# Calculated mean nearest-neighbour distance and density of crystals that contain rhenium

The following table holds calculated mean nearest-neighbour distance and density for 9 crystals that contain rhenium. The calculations used r2SCAN+D3(BJ) and were run in VASP. The column of mean atomic mass follows from the chemical formula and was not calculated.

```
crystal            mean nearest-neighbour distance (Å)  density (g/cm³)  mean atomic mass (u)
V2ReWS8 (Pmm2)                                  2.3486            5.839                  60.7
ReMo3S8 (P-6m2)                                 2.3980            5.670                  60.9
TaReSn2S8 (P2/m)                                2.4489            5.518                  71.8
Nb3ReSe4S4 (P3m1)                               2.4887            6.200                  75.8
ReWS4 (P2_1/m)                                  2.3835            7.533                  83.0
VReTe2S2 (P-6m2)                                2.5366            7.145                  92.7
NbReTe2S2 (P-6m2)                               2.5952            7.477                  99.7
Re4TeSe4S3 (Cm)                                 2.4471            8.913                 107.0
ReW3Te6Se2 (Pm)                                 2.6559            9.204                 138.4
```

With 9.204 g/cm³, ReW3Te6Se2 has the highest density of all, while the density of TaReSn2S8, 5.518 g/cm³, is the lowest in the table. On the whole, a higher density goes with a higher mean atomic mass. V2ReWS8 and TaReSn2S8 go against this tendency: V2ReWS8 has the higher density of the two (5.839 g/cm³ against 5.518 g/cm³), yet its mean atomic mass, 60.7 u, is lower than that of TaReSn2S8, 71.8 u. The volume per atom of TaReSn2S8 is 21.595 Å³, while that of V2ReWS8 is 17.263 Å³. This difference outweighs the heavier atoms of TaReSn2S8 and makes it the less dense crystal. Taking the 4 crystals that contain tellurium as a group, their mean density is 8.185 g/cm³, against 6.152 g/cm³ for all others.